Palladium-doped crystals: change in volume per atom and substitution energy

For 7 palladium-doped crystals, the table gives the change in volume per atom and substitution energy as calculated with PET-MAD-S 1.6 in UPET.

| crystal | crystal structure | defect | change in volume (%) | substitution energy (eV) |
|---|---|---|---|---|
| SrAuSi3 | I4mm | Pd-doped, cell of 25 atoms | -0.9 | -0.90 |
| ZrCdCu2 | Heusler | Pd-doped, cell of 32 atoms | 0.8 | -0.75 |
| Zr3Au | Pm-3n | Pd-doped, cell of 32 atoms | -0.3 | 0.29 |
| NiRuSi4 | P4/mmm | Pd-doped, cell of 24 atoms | 0.8 | 0.36 |
| Mo | bcc | Pd-doped, cell of 32 atoms | -0.4 | 0.59 |
| NiRuSi2 | P4/mmm | Pd-doped, cell of 32 atoms | 0.9 | 1.48 |
| SiGeO4 | Cmmm | Pd-doped, cell of 24 atoms | 1.9 | 4.45 |

On the whole, the crystals with the higher substitution energy also have the larger change in volume per atom. Compare Pd-doped Mo and Pd-doped ZrCdCu2. The substitution energy of Pd-doped Mo is higher, 0.59 eV against -0.75 eV, but its change in volume per atom is smaller: -0.4 % against 0.8 %. The substitution energy is highest for Pd-doped SiGeO4 and lowest for Pd-doped SrAuSi3: 4.45 eV against -0.90 eV. The defects are neutral, and their energies refer to atoms exchanged with the pure elements.